Below are the electron affinity, ionisation energy and surface energy of 15 films with (11-20) faces. The calculations used r2SCAN as implemented in VASP 6.6.1.

| crystal | crystal structure | film | electron affinity (eV) | ionisation energy (eV) | surface energy (J/m²) |
|---|---|---|---|---|---|
| MgTe(11-20) | wurtzite | 13.8 Å | 2.9 | 6.16 | 0.355 |
| MgZnSeS(11-20) | R3m | 8.0 Å | 3.2 | 6.31 | 0.545 |
| ZnCd4Te4Se(11-20) | R3m | 4.5 Å | 3.3 | 5.71 | 0.230 |
| ZnCdTe2(11-20) | P3m1 | 6.6 Å | 3.4 | 5.70 | 0.247 |
| Cd2TeSe(11-20) | P3m1 | 6.7 Å | 3.8 | 5.85 | 0.274 |
| GaAs(11-20) | wurtzite | 10.2 Å | 3.8 | 5.36 | 0.627 |
| HgCdTe2(11-20) | P3m1 | 6.9 Å | 3.8 | 5.52 | 0.188 |
| AlP(11-20) | wurtzite | 7.7 Å | 3.8 | 6.12 | 0.942 |
| ZnMoN2(11-20) | P6_3/mmc | 7.2 Å | 3.9 | 3.97 | 2.686 |
| MgHgTeSe(11-20) | R3m | 8.9 Å | 3.9 | 5.72 | 0.264 |
| Ga3InSb2As2(11-20) | P3m1 | 10.7 Å | 4.0 | 4.89 | 0.365 |
| Al3InBAs5(11-20) | R3m | 7.9 Å | 4.1 | 5.32 | 0.565 |
| HgGeS(11-20) | P3m1 | 5.3 Å | 4.2 | 5.55 | 0.308 |
| GaInAsN(11-20) | R3m | 5.4 Å | 4.5 | 4.89 | 0.189 |
| GaInSbP(11-20) | P3m1 | 6.3 Å | 4.6 | 5.11 | 0.343 |

The ionisation energy and the electron affinity tend to move in opposite directions: a higher ionisation energy usually comes with a smaller electron affinity. HgGeS(11-20) and ZnMoN2(11-20) go against this tendency. HgGeS(11-20) has the higher ionisation energy (5.55 eV against 3.97 eV), yet its electron affinity is larger: 4.2 eV against 3.9 eV. MgTe(11-20) and AlP(11-20) have nearly the same ionisation energy, 6.16 eV and 6.12 eV, but clearly different electron affinities: 2.9 eV and 3.8 eV.